Here we collect the change in volume per atom, distance to the site's neighbours and maximum gap near the Fermi level of 9 oxygen-doped crystals. The values come from calculations with PBEsol, run in VASP 6.6.1.

| crystal | crystal structure | defect | change in volume (%) | mean distance to neighbours (Å) | max. gap near the Fermi level (eV) |
|---|---|---|---|---|---|
| AlN | zinc blende | O-doped, cell of 54 atoms | −0.113 | 1.962 | 3.1 |
| SrS | rock salt | O-doped, cell of 32 atoms | −2.251 | 2.797 | 2.3 |
| AlAgS2 | I-42d | O-doped, cell of 32 atoms | −0.979 | 2.515 | 1.8 |
| Al3Ga2InN6 | Cm | O-doped, cell of 36 atoms | 0.439 | 2.051 | 1.9 |
| MgF2 | Pa-3 | O-doped, cell of 24 atoms | 0.587 | 2.041 | 4.6 |
| CsHF2 | I4/mcm | O-doped, cell of 32 atoms | 0.376 | 1.090 | 5.0 |
| Li5NCl2 | R-3m | O-doped, cell of 32 atoms | 0.151 | 2.099 | 2.2 |
| Sc5InN6 | Cmmm | O-doped, cell of 24 atoms | −0.371 | 2.299 | 0.4 |
| Si2GeN4 | R3m | O-doped, cell of 28 atoms | 1.528 | 1.955 | 1.8 |

Of all crystals here, O-doped Si2GeN4 has the largest change in volume per atom, with 1.528 %. At the other end is O-doped SrS, with −2.251 %. In most cases, a larger distance to the site's neighbours comes with a smaller change in volume per atom. An exception is O-doped Al3Ga2InN6. Its distance to the site's neighbours of 2.051 Å is larger than the 1.962 Å of O-doped AlN. Its change in volume per atom of 0.439 % is larger than the −0.113 % of O-doped AlN. Compare O-doped AlN and O-doped Si2GeN4. Their distance to the site's neighbours is almost equal, at 1.962 Å and 1.955 Å. Their change in volume per atom differs, at −0.113 % and 1.528 %.